**Computed band gap and effective electron mass of selected crystals that contain zirconium**

The following band gap and effective electron mass of 9 crystals that contain zirconium come from calculations I ran in GPAW 26.7.0 with GLLB-SC. The crystal structures were relaxed beforehand with PBE+D3(BJ). Calculations of this kind do not show whether all of these crystals can be made, and some of them exist only on paper.

```json
[
  {"crystal": "ZrPtS4", "structure": "P2/m", "band gap (eV)": 0.996, "electron mass (mₑ)": 0.4},
  {"crystal": "ZrCdBr2O2", "structure": "P4mm", "band gap (eV)": 3.412, "electron mass (mₑ)": 0.5},
  {"crystal": "ZrHfSe2S2", "structure": "P2/m", "band gap (eV)": 1.043, "electron mass (mₑ)": 0.5},
  {"crystal": "Zr2Se3S", "structure": "P3m1", "band gap (eV)": 0.830, "electron mass (mₑ)": 0.5},
  {"crystal": "ZrHfSe2S2", "structure": "P3m1", "band gap (eV)": 1.197, "electron mass (mₑ)": 0.6},
  {"crystal": "ZrHfSn2Se2S6", "structure": "P3m1", "band gap (eV)": 1.164, "electron mass (mₑ)": 0.6},
  {"crystal": "ZrZnI6", "structure": "R3", "band gap (eV)": 2.442, "electron mass (mₑ)": 0.7},
  {"crystal": "ZrPbBr2O2", "structure": "P4mm", "band gap (eV)": 3.709, "electron mass (mₑ)": 1.5},
  {"crystal": "ZrCl4", "structure": "P2/c", "band gap (eV)": 6.006, "electron mass (mₑ)": 3.0}
]
```

Where the band gap is larger, the effective electron mass tends to be larger too. ZrCdBr2O2 goes against this. Its band gap is larger than that of ZrHfSn2Se2S6 (3.412 eV against 1.164 eV), yet its effective electron mass is smaller (0.5 mₑ against 0.6 mₑ). Averaged over the 5 crystals that contain sulfur, the effective electron mass is 0.5 mₑ. For the rest it is 1.4 mₑ.